I calculated the maximum shift of a host atom and outward shift of the neighbours of 14 point defects in crystals that contain tantalum with EAM, using LAMMPS, and collected the results in the following table.

\begin{tabular}{lrrrr}
\hline
crystal & crystal structure & defect & max. shift of a host atom (Å) & mean outward shift of neighbours (Å) \\
\hline
Zr2Ta3 & R-3m & Ta vacancy (14-fold site), cell of 34 atoms & 1.484 & -0.14 \\
TaAl3 & I4/mmm & Ta vacancy, cell of 35 atoms & 0.723 & -0.13 \\
TaAl10Cu & R-3 & Al vacancy (next to 9 Al and 3 Cu), cell of 35 atoms & 0.151 & -0.06 \\
Ta & bcc & Ta vacancy, cell of 31 atoms & 0.062 & -0.06 \\
TaMo & R-3m & Mo vacancy (next to 6 Mo and 2 Ta), cell of 31 atoms & 0.065 & -0.06 \\
TaWMo2 & Heusler & Ta vacancy, cell of 31 atoms & 0.054 & -0.05 \\
TaAlCu & Amm2 & Cu-on-Al antisite (next to 4 Al, 2 Cu and 6 Ta), cell of 36 atoms & 0.270 & -0.03 \\
Ta2Cu3Ag & P3m1 & Cu-on-Ag antisite, cell of 24 atoms & 0.083 & -0.02 \\
Ta2Al5Ag & P4/mmm & Ta-on-Al antisite (next to 8 Al and 4 Ta), cell of 32 atoms & 0.158 & -0.02 \\
TaW2 & Fmmm & W-on-Ta antisite, −1.2\% biaxial strain in the (001) plane, cell of 36 atoms & 0.029 & -0.01 \\
TiTaNi4 & F-43m & Ti vacancy, cell of 23 atoms & 0.011 & -0.01 \\
TaFe2 & cubic Laves & Fe-on-Ta antisite, cell of 24 atoms & 0.002 & 0.00 \\
TaMo3 & R-3m & Ta-on-Mo antisite, cell of 32 atoms & 0.025 & 0.00 \\
TaCo2 & R-3m & Ta vacancy, +1\% biaxial strain in the (111) plane, cell of 23 atoms & 0.033 & 0.01 \\
\hline
\end{tabular}

The maximum shift of a host atom ranged from 0.002 Å for the Fe-on-Ta antisite in TaFe2 to 1.484 Å for the Ta vacancy in Zr2Ta3. When the crystals were compared, those with a larger outward shift of the neighbours mostly had a smaller maximum shift of a host atom.

This did not hold for the Ta-on-Al antisite in Ta2Al5Ag and the Ta vacancy in Ta. The outward shift of the neighbours of the Ta-on-Al antisite in Ta2Al5Ag was larger, −0.02 Å against −0.06 Å, yet its maximum shift of a host atom was larger, 0.158 Å against 0.062 Å. The Cu-on-Al antisite in TaAlCu and the Mo vacancy in TaMo likewise went against the tendency. In our results the Cu-on-Al antisite in TaAlCu showed the larger outward shift of the neighbours (−0.03 Å versus −0.06 Å) together with a larger maximum shift of a host atom (0.270 Å versus 0.065 Å).